### Overview of the calculated ionisation energy and minimum direct gap of films that contain arsenic

The table lists the calculated ionisation energy and minimum direct gap of 9 films that contain arsenic. All values were obtained with optB88-vdW in CP2K. Prior to these calculations, all structures had been relaxed with r2SCAN.

| crystal | crystal structure | film | ionisation energy (eV) | minimum direct gap (eV) |
|---|---|---|---|---|
| Al4GaAs5(010) | Cm | 8.0 Å | 5.5 | 1.6 |
| GaInAs2(11-20) | R3m | 6.2 Å | 5.1 | 0.7 |
| Ga5AsP3N(100) | Imm2 | 3.8 Å | 5.2 | 0.6 |
| Sr2Au2AsP(11-20) | P-6m2 | 4.4 Å | 3.9 | 0.7 |
| Al2GaAsP2(11-20) | P3m1 | 7.8 Å | 5.7 | 1.6 |
| AlGa3As2P2(010) | Cm | 9.8 Å | 5.4 | 1.2 |
| BaAgAs(11-20) | P6_3/mmc | 9.0 Å | 3.5 | 0.3 |
| CdSnAs2(11-20) | R-3m | 4.0 Å | 5.3 | 1.5 |
| AlGa2SbAs2(100) | I-4m2 | 4.1 Å | 5.0 | 1.1 |

In general, a larger minimum direct gap is accompanied by a higher ionisation energy. An exception to this trend is AlGa2SbAs2(100): its minimum direct gap is larger than that of Ga5AsP3N(100) (1.1 eV vs 0.6 eV), yet its ionisation energy is lower (5.0 eV vs 5.2 eV).